# Maximum atomic spin moment, formation energy and band gap on the k-point mesh of crystals of space group C2/c

The table lists the maximum atomic spin moment, formation energy and band gap on the k-point mesh of 9 crystals of space group C2/c, calculated with PBE+U in VASP. A gap below 0.1 eV counts as zero. The mean atomic mass is not a calculated result but follows from the formula.

| crystal | max. spin moment of an atom (μB) | mean atomic mass (u) | formation energy (eV/atom) | gap on the k-point mesh (eV) |
|---|---|---|---|---|
| VMnF5 | 4.69 | 28.70 | -3.115 | 2.4 |
| LiCrFeF6 | 3.80 | 25.42 | -2.947 | 2.9 |
| LiMn2PbF9 | 3.87 | 38.08 | -2.824 | 1.0 |
| Li5VO5 | 0.00 | 15.06 | -2.359 | 2.7 |
| Na5VO5 | 0.00 | 22.35 | -2.012 | 2.5 |
| K4V2O5 | 1.79 | 30.75 | -2.000 | 1.1 |
| K5VO5 | 0.00 | 29.68 | -1.922 | 2.6 |
| Mn2S3O8 | 4.65 | 25.70 | -1.767 | 2.4 |
| GdFe2Ni6Si3 | 6.91 | 58.78 | -0.496 | 0.0 |

Crystals with a higher mean atomic mass mostly have a smaller band gap on the k-point mesh. One exception is K5VO5 compared with Mn2S3O8: a higher mean atomic mass (29.68 u against 25.70 u), but a larger band gap on the k-point mesh (2.6 eV against 2.4 eV). With one element replaced by the next in its group, the band gap on the k-point mesh follows no single direction: Li5VO5 2.7 eV, Na5VO5 2.5 eV, K5VO5 2.6 eV. Some of these crystals exist only on paper, and calculations like these cannot tell whether all of them can be made.